## Table of minimum optical phonon frequency and density of states near the Fermi level for crystals of space group I4/mmm

This table gives minimum optical phonon frequency and density of states near the Fermi level for 6 crystals of space group I4/mmm. Calculations done in ABINIT at the PBEsol level.

| crystal | min. optical phonon at Γ (cm⁻¹) | DOS within 0.2 eV of the Fermi level (states/eV per atom) |
|---|---|---|
| ZrH2 | 1066.83 | 0.194 |
| HfTa2C3 | 139.23 | 0.286 |
| Hf2Au | 82.97 | 0.360 |
| Hf2Cu | 126.74 | 0.486 |
| HfPd2Si2 | 51.88 | 0.490 |
| ZrPd2Si2 | 75.90 | 0.529 |

Largest value of density of states near the Fermi level is for ZrPd2Si2 (0.529 states/eV per atom). Smallest is for ZrH2 (0.194 states/eV per atom). Trend: higher density of states near the Fermi level, lower minimum optical phonon frequency. It holds for most rows, not all. Compare Hf2Cu and Hf2Au. Hf2Cu has the higher density of states near the Fermi level, 0.486 states/eV per atom against 0.360 states/eV per atom. But its minimum optical phonon frequency is higher, 126.74 cm⁻¹ against 82.97 cm⁻¹.